Calculated with PET-OMAD-S in UPET, the minimum optical phonon frequency and elastic constant C12 of 18 crystals that contain copper are collected in the table below.

```
crystal                min. optical phonon at Γ (cm⁻¹)  C12 (GPa)
Cu3SbTe4 (P-43m)                                 47.39      41.48
Li2CuAs (P6_3/mmc)                              -76.90      46.75
MgCu2GeSe4 (I-4)                                 59.60      51.43
Mg3Cu3As4 (P-43m)                                27.15      61.42
CuAu2Sn3 (P-3m1)                                 32.79      73.91
Cu5PdSn6 (P-3m1)                                 47.93      75.92
CuAuSb2 (P-3m1)                                  73.66      77.12
TiAl2Cu (R3m)                                    96.95      96.52
AlCuGe (half-Heusler)                           107.48      99.48
Al2CuAg (P-3m1)                                 106.71     100.98
ScCu2 (I4/mmm)                                  163.32     102.43
Cu2AgSn (P-6m2)                                  96.25     106.59
ZrZnCu2 (Heusler)                               134.40     113.96
Al2CuGeC (P3m1)                                  97.42     134.21
CuIr3 (P-6m2)                                    84.58     185.17
Cu6RhIr (P-6m2)                                  64.04     193.79
Ta2CuRu (P4mm)                                  128.13     214.67
TaCuW2 (F-43m)                                  111.37     229.27
```

The highest minimum optical phonon frequency in the table belongs to ScCu2 (163.32 cm⁻¹), the lowest to Li2CuAs (-76.90 cm⁻¹). The table shows a tendency for a higher minimum optical phonon frequency to go along with a higher elastic constant C12.

One exception is AlCuGe: its minimum optical phonon frequency is higher than that of Cu6RhIr (107.48 cm⁻¹ against 64.04 cm⁻¹), yet its elastic constant C12 is lower (99.48 GPa against 193.79 GPa). A further exception is Al2CuAg: its minimum optical phonon frequency of 106.71 cm⁻¹ is higher than the 84.58 cm⁻¹ of CuIr3, yet its elastic constant C12, 100.98 GPa, is lower than that of CuIr3 (185.17 GPa). Imaginary phonon frequencies are listed as negative values in this table. Any such entry means the structure is unstable as given.